# Calculated electron affinity, ionisation energy and minimum direct gap of films that contain silicon

Calculations with LDA in GPAW 26.7.0 supply the electron affinity, ionisation energy and minimum direct gap of the 15 films that contain silicon shown below. These calculations start from structures that had been relaxed with PBE.

```
crystal            crystal structure              film  electron affinity (eV)  ionisation energy (eV)  minimum direct gap (eV)
SnSiO4(010)                     Cmmm             6.5 Å                    6.29                     7.7                     1.43
Si2SnO6(001)                    C2/c            10.2 Å                    6.21                     7.4                     1.20
SiGeO4(100)                     Cmmm             6.1 Å                    5.47                     8.5                     3.01
Si2SnC3(100)                    Imm2             9.7 Å                    5.10                     5.4                     0.62
SiO2(001)                   P4_12_12             8.8 Å                    4.87                     8.4                     3.53
TaIrSi2(100)                  Pmn2_1             4.1 Å                    4.84                     5.0                     0.30
Si5PbC6(10-10)                  P31m             9.6 Å                    4.61                     6.1                     1.86
SiSe2(110)                     I-42d            10.6 Å                    4.47                     6.4                     1.88
ZnSiN2(11-20)                   P3m1             7.7 Å                    4.47                     5.5                     1.07
SnGeSiC(11-20)                  P3m1             3.7 Å                    4.26                     5.0                     0.74
Si3GeSn2C4(11-20)               P3m1             3.4 Å                    4.00                     4.8                     0.83
SiGe(010)                       Amm2  13.9 Å, H-capped                    3.77                     4.5                     0.78
SiSn(100)                       Pmma  10.5 Å, H-capped                    3.71                     4.5                     1.04
Si2N2O(010)                   Cmc2_1             8.3 Å                    3.62                     6.6                     3.08
SiC(110)                 zinc blende   4.6 Å, H-capped                    2.81                     5.4                     2.78
```

As a rule, the minimum direct gap and the ionisation energy rise together in this table, although individual crystals may depart from this. An exception is found in SiSn(100) and Si2SnC3(100). The minimum direct gap of SiSn(100) is larger (1.04 eV against 0.62 eV), but its ionisation energy, at 4.5 eV, is lower than that of Si2SnC3(100), at 5.4 eV.